The Fermi velocity and density of states near the Fermi level of crystals that contain silicon from calculation

The Fermi velocity and density of states near the Fermi level reported here for 8 crystals that contain silicon are calculated values. I obtained them with WC, as implemented in ABINIT, and list them in the table. Before these calculations, I had relaxed all structures with PBE. The mean atomic mass is given for reference and comes from the chemical formula, not from any calculation.

\begin{tabular}{lrrrr}
\hline
crystal & structure & mean Fermi velocity (×10⁵ m/s) & mean atomic mass (u) & DOS within 0.2 eV of the Fermi level (states/eV per atom) \\
\hline
CoSi2 & fluorite & 7.38 & 38.4 & 0.35 \\
CoSi2 & I4/mmm & 5.73 & 38.4 & 0.37 \\
CoSi & zinc blende & 5.61 & 43.5 & 0.52 \\
ZrTiSi2 & Pmm2 & 4.23 & 48.8 & 0.53 \\
CoSi & rock salt & 4.25 & 43.5 & 0.76 \\
CoSi & CsCl type & 2.51 & 43.5 & 0.86 \\
CoSi2 & P6/mmm & 3.56 & 38.4 & 1.01 \\
FeSi & zinc blende & 2.18 & 42.0 & 1.61 \\
\hline
\end{tabular}

I observe a general tendency for the density of states near the Fermi level to be lower in crystals whose Fermi velocity is higher, with some exceptions. This does not hold for CoSi (rock salt) and ZrTiSi2. Although CoSi (rock salt) has the higher Fermi velocity (4.25 ×10⁵ m/s against 4.23 ×10⁵ m/s), its density of states near the Fermi level (0.76 states/eV per atom) is higher than that of ZrTiSi2 (0.53 states/eV per atom). Of the crystals in the table, FeSi has the highest density of states near the Fermi level, 1.61 states/eV per atom, and CoSi2 (fluorite) has the lowest, 0.35 states/eV per atom.